For 7 crystals that contain lead, the table gives the minimum direct gaps. These values come from calculations with r2SCAN, carried out in GPAW. The structures used here were not relaxed with the same method. They had been relaxed earlier with PBEsol. Unlike the other columns, the mean atomic mass needs no calculation beyond the chemical formula.

```
crystal,structure,minimum direct gap (eV),mean atomic mass (u)
PbZrO3,cubic perovskite,2.9,69.3
Sr2TiPbO6,I4/m,2.2,52.6
CdPbS2,Pmn2_1,1.8,95.9
ZnPbO2,P4/nmm,1.7,76.1
CdPbSe2,Pmn2_1,1.2,119.4
CdPbTe2,Pmn2_1,0.8,143.7
Pb2TeSe,R-3m,0.7,155.2
```

On the whole, crystals with a higher mean atomic mass have a smaller minimum direct gap, though there are exceptions. PbZrO3 does not fit this tendency: its mean atomic mass is higher than that of Sr2TiPbO6 (69.3 u against 52.6 u), yet its minimum direct gap is larger (2.9 eV against 2.2 eV). Averaged over the 3 crystals that contain oxygen, the minimum direct gap comes to 2.3 eV. For the remaining crystals the mean is 1.1 eV. Consider the series CdPbS2 1.8 eV, CdPbSe2 1.2 eV, CdPbTe2 0.8 eV. Only one element changes, moving down its group, and each step brings a smaller value of the minimum direct gap.